## A table of mean nearest-neighbour distance and minimum direct gap for crystals of space group R3m that contain phosphorus

We calculated the mean nearest-neighbour distance and minimum direct gap for 9 crystals of space group R3m that contain phosphorus and collected the results in the table below. The method was PBEsol+D3(BJ), and the program was GPAW 26.7.0.

| crystal | mean nearest-neighbour distance (Å) | minimum direct gap (eV) |
|---|---|---|
| AlBP2 | 2.064 | 1.522 |
| GaAlP2 | 2.352 | 1.904 |
| AlInP2 | 2.388 | 1.698 |
| AlTlAsP | 2.421 | 0.335 |
| Mg2PCl | 2.442 | 0.234 |
| AlInAsP | 2.448 | 1.343 |
| Mg2PBr | 2.472 | 0.375 |
| Mg2PI | 2.522 | 1.113 |
| In2AsP | 2.541 | 0.184 |

- When we sorted the crystals by minimum direct gap, the mean nearest-neighbour distance mostly went the other way: where the minimum direct gap was larger, the mean nearest-neighbour distance was usually smaller.
- Not all crystals followed this. Compared with Mg2PCl, Mg2PI had a larger minimum direct gap, 1.113 eV against 0.234 eV, and still a larger mean nearest-neighbour distance, 2.522 Å against 2.442 Å.
- Likewise, AlInAsP had a larger minimum direct gap than AlTlAsP (1.343 eV versus 0.335 eV). Its mean nearest-neighbour distance, however, was larger: we obtained 2.448 Å for AlInAsP and 2.421 Å for AlTlAsP.